I calculated the volume per atom, formation energy and maximum atomic spin moment of 12 crystals of space group P6_3mc with PBE+U in VASP and list the results in the table below. I list the mean atomic mass for reference. It follows from the chemical formula rather than from the calculations.

```
crystal      volume per atom (Å³)  formation energy (eV/atom)  mean atomic mass (u)  max. spin moment of an atom (μB)
Ni4OF6                       10.7                       -1.88                  33.2                               1.9
MgMnRu3O8                    11.8                       -1.75                  39.3                               4.5
Na6MnO4                      14.2                       -1.56                  23.4                               4.5
RbCrS2O6                     16.2                       -1.97                  29.8                               3.0
La4MnO7                      16.2                       -3.40                  60.2                               4.5
Na3NiAg3O4                   16.5                       -0.87                  46.8                               2.0
KFeTe2O6                     16.7                       -1.69                  44.6                               4.3
Na3Tl3FeO4                   18.5                       -1.15                  72.9                               4.1
K6MnO4                       19.9                       -1.45                  32.1                               4.5
Rb6MnO4                      23.1                       -1.35                  57.4                               4.5
Na3Gd3GaAs4                  24.9                       -0.73                  82.7                               7.1
Cs6MnO4                      29.3                       -1.32                  83.3                               4.5
```

In general, the formation energy is higher where the volume per atom is larger, although the trend is not strict. An exception: K6MnO4 has a larger volume per atom than Na3NiAg3O4 (19.9 Å³ against 16.5 Å³), yet its formation energy of -1.45 eV/atom is lower than the -0.87 eV/atom of Na3NiAg3O4. I find a similar volume per atom for RbCrS2O6 and Na3NiAg3O4, 16.2 Å³ against 16.5 Å³, while the formation energy separates them clearly, -1.97 eV/atom against -0.87 eV/atom.